Below are 10 aluminium vacancies in crystals that contain oxygen with their defect formation energy, gap between filled and empty levels and maximum shift of a host atom. The values were calculated with PBEsol, using the unnamed plane-wave code.

| crystal | crystal structure | defect | defect formation energy (eV) | gap between filled and empty levels (eV) | max. shift of a host atom (Å) |
|---|---|---|---|---|---|
| AlGaCu2O4 | C2/m | Al vacancy, +2.4% biaxial strain in the (10-10) plane, cell of 31 atoms | 9.5 | 0.00 | 0.2 |
| ScAlBi2O6 | R3 | Al vacancy, cell of 39 atoms | 10.6 | 0.00 | 0.5 |
| ScZnAlO4 | R3m | Al vacancy, cell of 27 atoms | 11.4 | 0.00 | 0.9 |
| ScAl3O6 | R3 | Al vacancy (site 3 of 3), cell of 39 atoms | 11.9 | 0.00 | 0.2 |
| Na7Al3O8 | P-1 | Al vacancy (site 1 of 3), cell of 35 atoms | 12.0 | 0.02 | 0.8 |
| Mg2Al3GaO8 | R-3m | Al vacancy, cell of 27 atoms | 12.1 | 0.00 | 0.3 |
| ScAlO3 | R3c | Al vacancy, cell of 39 atoms | 12.3 | 0.04 | 0.3 |
| TaVAl2O8 | Cm | Al vacancy (site 1 of 2), cell of 35 atoms | 12.7 | 0.08 | 0.3 |
| TaNbAl2O8 | Cm | Al vacancy (site 1 of 2), cell of 35 atoms | 13.1 | 0.03 | 0.3 |
| LiAlO2 | P4_12_12 | Al vacancy, cell of 31 atoms | 13.2 | 0.31 | 0.3 |

Crystals with a higher defect formation energy mostly have a larger gap between filled and empty levels as well, though not without exceptions. Not every pair follows the tendency. The Al vacancy in Mg2Al3GaO8 has a higher defect formation energy than the Al vacancy in Na7Al3O8 (12.1 eV against 12.0 eV), yet its gap between filled and empty levels of 0.00 eV is smaller than the 0.02 eV of the Al vacancy in Na7Al3O8. The defect formation energy of the Al vacancy in TaNbAl2O8 is 13.1 eV, that of the Al vacancy in LiAlO2 13.2 eV, almost equal. Their gaps between filled and empty levels differ clearly, 0.03 eV against 0.31 eV.